The table lists the formation energy and product of resistivity and mean free path of 10 crystals that contain platinum, as calculated with PBEsol in Quantum ESPRESSO.

| crystal | structure | formation energy (eV/atom) | resistivity × mean free path (×10⁻¹⁶ Ω m²) |
|---|---|---|---|
| TiAl2Pt | P4/mmm | -0.7090 | 21.20 |
| Cu2Pt | I4/mmm | -0.1046 | 8.06 |
| Al3NiPt | P3m1 | -0.7864 | 15.67 |
| AlCu2Pt | R-3m | -0.1545 | 8.83 |
| PtRu3 | P-6m2 | -0.0010 | 6.30 |
| PdPt | R-3m | -0.0359 | 4.24 |
| CoPtSi2 | P4/mmm | -0.3446 | 7.04 |
| NiPtRu2 | P-6m2 | 0.1609 | 6.48 |
| ZnPt | P4/mmm | -0.5655 | 10.58 |
| Pt3Ir | Cu3Au type | 0.0756 | 4.04 |

The product of resistivity and mean free path is largest for TiAl2Pt, at 21.20 ×10⁻¹⁶ Ω m², and smallest for Pt3Ir, at 4.04 ×10⁻¹⁶ Ω m². On the whole, a larger product of resistivity and mean free path goes together with a lower formation energy in this table. One exception concerns NiPtRu2 and PdPt. The product of resistivity and mean free path is larger for NiPtRu2 (6.48 ×10⁻¹⁶ Ω m²) than for PdPt (4.24 ×10⁻¹⁶ Ω m²), while the formation energy of NiPtRu2, at 0.1609 eV/atom, is higher than that of PdPt, at -0.0359 eV/atom. For the 3 crystals that contain aluminium, the product of resistivity and mean free path averages 15.23 ×10⁻¹⁶ Ω m². The other crystals average 6.68 ×10⁻¹⁶ Ω m².